The values in this table were calculated, not taken from elsewhere: change in volume per atom, distance to the site's neighbours and gap between filled and empty levels for 14 point defects in crystals that contain oxygen, from HSE06 runs in the unnamed plane-wave code.

```
crystal   crystal structure                      defect  change in volume (%)  mean distance to neighbours (Å)  gap between filled and empty levels (eV)
TaNO                   C2/m  Ge-doped, cell of 36 atoms                -0.851                            2.025                                     1.736
ScTaO4                 P2/c                      25% Hf                 1.724                            2.076                                     0.368
CdSnO3                 Pnma  Bi-doped, cell of 40 atoms                 2.037                            2.167                                     0.000
BaTiO3                  R3m  Ge-doped, cell of 35 atoms                 7.197                            2.448                                     1.744
Sr3V2O8                R-3m   S-doped, cell of 52 atoms                 2.981                            2.149                                     4.491
ZnAl2O4              spinel   S-doped, cell of 28 atoms                 4.666                            2.221                                     4.522
AlAgO2               Pna2_1   S-doped, cell of 32 atoms                 3.691                            2.251                                     1.893
LaAlO3                 R-3c  Ti-doped, cell of 40 atoms                 2.018                            1.999                                     2.364
In2Si2O7               C2/m  Fe-doped, cell of 44 atoms                 1.101                            1.793                                     2.351
Ta2O5                  Cmmm                    12.5% Bi                 1.630                            2.053                                     2.818
BeO                P4_2/mnm   P-doped, cell of 32 atoms                 6.761                            2.001                                     2.031
CaGe2O5                 P-1                       5% Se                 4.744                            2.351                                     3.677
NbInO4                 P2/c  Pb-doped, cell of 24 atoms                 2.579                            2.293                                     0.000
SrAl4O7                C2/c  Se-doped, cell of 24 atoms                 5.125                            2.370                                     4.626
```

Crystals with a larger distance to the site's neighbours mostly had a larger change in volume per atom as well. Pb-doped NbInO4 and P-doped BeO did not fit this. The distance to the site's neighbours of Pb-doped NbInO4 was larger (2.293 Å against 2.001 Å), but its change in volume per atom was smaller, 2.579 % against 6.761 %.

With almost equal distance to the site's neighbours, 2.025 Å for Ge-doped TaNO and 2.001 Å for P-doped BeO, the two still differed clearly in change in volume per atom, -0.851 % against 6.761 %. In terms of distance to the site's neighbours, Ge-doped BaTiO3 was at the top with 2.448 Å and Fe-doped In2Si2O7 at the bottom with 1.793 Å.